Calculated elastic constant C33, maximum zone-centre phonon frequency without LO shift and elastic constant C11 for crystals of space group R3m

I calculated the elastic constant C33, maximum zone-centre phonon frequency without LO shift and elastic constant C11 of 9 crystals of space group R3m with PET-OMat-S, using UPET, and collected the results in the following table.

```
crystal     C33 (GPa)  max. phonon at Γ, no LO shift (cm⁻¹)  C11 (GPa)
ZrTiVC2         287.3                                630.94      344.9
HfTiC           216.3                                607.48      297.9
TiVSi           187.9                                478.44      128.8
MgRuP2           94.7                                402.15       89.2
CaAlSbS          67.7                                368.19       72.0
Ga3In2As4P      114.6                                312.58       99.4
Hg5Te2S3         71.7                                251.11       57.6
LiSbTe2          17.1                                245.48       32.3
GaAg3Pd3Sb      163.2                                174.30      138.9
```

Crystals with a higher elastic constant C33 tended to have a higher maximum zone-centre phonon frequency without LO shift as well. The trend was broken by GaAg3Pd3Sb and CaAlSbS: although the elastic constant C33 of GaAg3Pd3Sb (163.2 GPa) was higher than that of CaAlSbS (67.7 GPa), its maximum zone-centre phonon frequency without LO shift (174.30 cm⁻¹) was lower than that of CaAlSbS (368.19 cm⁻¹). Averaged over the 3 crystals that contain titanium, the maximum zone-centre phonon frequency without LO shift was 572.29 cm⁻¹. For the other crystals it was 292.30 cm⁻¹. The highest maximum zone-centre phonon frequency without LO shift in the table was found for ZrTiVC2, at 630.94 cm⁻¹, while the lowest maximum zone-centre phonon frequency without LO shift was that of GaAg3Pd3Sb, at 174.30 cm⁻¹.